Table of minimum direct gap, mean nearest-neighbour distance, bulk modulus and density: crystals with the fluorite structure

The following table holds 8 crystals with the fluorite structure together with their minimum direct gap, mean nearest-neighbour distance, bulk modulus and density, all calculated by me with r2SCAN+rVV10 in VASP.

| crystal | minimum direct gap (eV) | mean nearest-neighbour distance (Å) | bulk modulus (GPa) | density (g/cm³) |
|---|---|---|---|---|
| SrF2 | 7.59 | 2.500 | 78.1 | 4.34 |
| PbF2 | 5.03 | 2.552 | 81.4 | 7.96 |
| HfO2 | 4.34 | 2.176 | 282.7 | 11.02 |
| ZrO2 | 4.26 | 2.200 | 262.0 | 6.24 |
| CdF2 | 4.18 | 2.331 | 118.5 | 6.41 |
| SnO2 | 2.33 | 2.186 | 245.2 | 7.78 |
| CeO2 | 2.28 | 2.348 | 196.9 | 7.17 |
| HgF2 | 1.38 | 2.399 | 111.0 | 9.32 |

Among these crystals, the bulk modulus of HfO2 is highest, at 282.7 GPa, while that of SrF2 is lowest, at 78.1 GPa. Crystals with a larger mean nearest-neighbour distance mostly have a lower bulk modulus. One counterexample is PbF2 compared with SrF2. Its mean nearest-neighbour distance is larger (2.552 Å versus 2.500 Å), while its bulk modulus is higher (81.4 GPa versus 78.1 GPa).